The band gap, density and lattice parameter a of 6 crystals of space group I-4m2 that contain carbon were calculated with PBE+D3(BJ) in VASP 6.6.1, and the results are collected in the following table. The mean atomic mass listed in the table is obtained from the formula and does not depend on the calculations.

| crystal | band gap (eV) | density (g/cm³) | mean atomic mass (u) | a (Å) |
|---|---|---|---|---|
| Si2CO2 | 2.69 | 3.1 | 20.04 | 2.9441 |
| Ge2CO2 | 1.43 | 5.2 | 37.85 | 3.1308 |
| Ti2CO2 | 0.91 | 3.7 | 27.95 | 3.2742 |
| GeSn3C2 | 0.00 | 6.3 | 75.46 | 3.8155 |
| V2CO2 | 0.00 | 4.1 | 29.18 | 3.0958 |
| Pb2CO2 | 0.00 | 9.2 | 91.68 | 3.6903 |

The largest lattice parameter a in the table belongs to GeSn3C2 (3.8155 Å), the smallest lattice parameter a to Si2CO2 (2.9441 Å). Mean atomic mass and lattice parameter a are positively correlated in this set: crystals whose mean atomic mass is higher mostly have a larger lattice parameter a. Compared with Ti2CO2, Ge2CO2 combines a higher mean atomic mass (37.85 u versus 27.95 u) with a smaller lattice parameter a (3.1308 Å versus 3.2742 Å), contrary to the tendency stated above.